### Calculated mean nearest-neighbour distances for crystals that contain sodium

The table lists mean nearest-neighbour distances for 8 crystals that contain sodium, calculated at the SevenNet-0 level with SevenNet. Unlike the other columns, the mean atomic mass follows directly from the formula.

\begin{tabular}{lrr}
\hline
crystal & mean atomic mass (u) & mean nearest-neighbour distance (Å) \\
\hline
NaCdSb (Pnma) & 85.72 & 3.01 \\
K2NaGaCl6 (Fm-3m) & 38.36 & 2.67 \\
Na2Sn2O3 (R-3m) & 47.34 & 2.28 \\
KNaGa2O4 (C2/m) & 33.19 & 2.15 \\
NaZr2HO5 (Cm) & 31.83 & 1.84 \\
NaN3 (R-3m) & 16.25 & 1.53 \\
NaH2ClO (Cmcm) & 15.29 & 1.51 \\
NaAgH2F4 (C2/m) & 26.11 & 1.45 \\
\hline
\end{tabular}

- Among these crystals, the largest mean nearest-neighbour distance belongs to NaCdSb and the smallest mean nearest-neighbour distance to NaAgH2F4.
- In general, the mean atomic mass is higher where the mean nearest-neighbour distance is larger.
- The tendency does not hold for K2NaGaCl6 and Na2Sn2O3. With a larger mean nearest-neighbour distance (2.67 Å against 2.28 Å), K2NaGaCl6 still has a lower mean atomic mass (38.36 u against 47.34 u).